The density of states near the Fermi level and substitution energy of 11 point defects in crystals that contain titanium were calculated with PBEsol. The program was GPAW. The results are in the table.

<table>
<tr><th>crystal</th><th>crystal structure</th><th>defect</th><th>DOS within 0.4 eV of the Fermi level (states/eV per atom)</th><th>substitution energy (eV)</th></tr>
<tr><td>KTiPBr2</td><td>P-6m2</td><td>Sn-doped, cell of 35 atoms</td><td>0.201</td><td>0.627</td></tr>
<tr><td>ZrTiN2</td><td>P4/mmm</td><td>Pb-doped, cell of 32 atoms</td><td>0.366</td><td>6.841</td></tr>
<tr><td>TiNbCN</td><td>P4/mmm</td><td>Ta-doped, cell of 32 atoms</td><td>0.380</td><td>-0.089</td></tr>
<tr><td>ZrTiSi2</td><td>Pmc2_1</td><td>In-doped, cell of 32 atoms</td><td>0.396</td><td>2.171</td></tr>
<tr><td>Ti4AlGeC2</td><td>P-6m2</td><td>As-doped, cell of 32 atoms</td><td>0.402</td><td>-0.182</td></tr>
<tr><td>ZrTiVN3</td><td>P3m1</td><td>P-doped, cell of 24 atoms</td><td>0.465</td><td>2.282</td></tr>
<tr><td>TiNi3As4</td><td>P-3m1</td><td>Hf-doped, cell of 32 atoms</td><td>0.495</td><td>-0.007</td></tr>
<tr><td>Ti3PtSi4</td><td>Pm</td><td>Sc-doped, cell of 32 atoms</td><td>0.593</td><td>-0.049</td></tr>
<tr><td>Ti3TaSi4</td><td>Pmmm</td><td>W-doped, cell of 32 atoms</td><td>0.595</td><td>0.672</td></tr>
<tr><td>TiNbAl2Ru4</td><td>P4/mmm</td><td>Ga-doped, cell of 32 atoms</td><td>0.625</td><td>0.432</td></tr>
<tr><td>TiAl4Ag2Mo</td><td>P4/mmm</td><td>W-doped, cell of 32 atoms</td><td>0.654</td><td>0.777</td></tr>
</table>

Pb-doped ZrTiN2 has the highest substitution energy in the table, 6.841 eV. The lowest substitution energy belongs to As-doped Ti4AlGeC2, with -0.182 eV. In this table, knowing the density of states near the Fermi level does not tell us much about the substitution energy. Now group the crystals. Those that contain zirconium number 3. Their substitution energy averages 3.765 eV, against 0.273 eV for the others. We treat neutral defects only. Atoms are exchanged with the pure elements, and the energies are given on that basis.